How crystals of three elements compare in mean nearest-neighbour distance and elastic constant C13

For 9 crystals of three elements, we calculated the mean nearest-neighbour distance and elastic constant C13 with PET-MAD-S 1.6+D3(BJ), using UPET 0.3.1, and gathered the results in the table.

| crystal | structure | mean nearest-neighbour distance (Å) | C13 (GPa) |
|---|---|---|---|
| BiSbI6 | R3 | 3.034 | 5.6 |
| CaPb3I8 | P-3m1 | 3.178 | 8.2 |
| TiSnSe4 | P3m1 | 2.629 | 9.8 |
| ScAl2F9 | P4/mmm | 1.842 | 24.0 |
| Al7GaP8 | R3m | 2.357 | 40.1 |
| BaSr3F8 | R-3m | 2.501 | 50.1 |
| Sr2CaF6 | P-3m1 | 2.411 | 56.5 |
| YSc2N3 | P-3m1 | 2.288 | 76.0 |
| ScInN2 | R-3m | 2.260 | 100.6 |

A larger mean nearest-neighbour distance mostly comes with a lower elastic constant C13. Not every crystal fits. Sr2CaF6 has a mean nearest-neighbour distance of 2.411 Å and ScAl2F9 one of 1.842 Å, so the mean nearest-neighbour distance of Sr2CaF6 is larger. Yet the elastic constant C13 of Sr2CaF6 is higher: 56.5 GPa against 24.0 GPa. No crystal in the table exceeds the mean nearest-neighbour distance of CaPb3I8, at 3.178 Å, and none falls below that of ScAl2F9, at 1.842 Å.